**Crystals of space group R-3m and their calculated shear modulus and c-axis phonon-limited resistivity at 300 K**

Here are 8 crystals of space group R-3m with their shear modulus and c-axis phonon-limited resistivity at 300 K. Every value comes from a PBEsol calculation in the unnamed code.

| crystal | shear modulus (GPa) | c-axis phonon-limited resistivity at 300 K (μΩ cm) |
|---|---|---|
| Nb2AlN | 32.40 | 200 |
| Zn2InN | 38.40 | 53 |
| Zr3Mo2 | 50.13 | 31 |
| Ta2Nb3 | 52.41 | 20 |
| CuAgSn | 24.60 | 19 |
| Ta2Re3 | 151.49 | 13 |
| LuZrN2 | 170.43 | 12 |
| HfNbB2 | 125.62 | 8 |

Shear modulus and c-axis phonon-limited resistivity at 300 K roughly move against each other: where the shear modulus is higher, the c-axis phonon-limited resistivity at 300 K is mostly lower. The trend fails for Zn2InN and CuAgSn. Zn2InN leads in shear modulus, 38.40 GPa to 24.60 GPa, and yet its c-axis phonon-limited resistivity at 300 K of 53 μΩ cm is higher than the 19 μΩ cm of CuAgSn.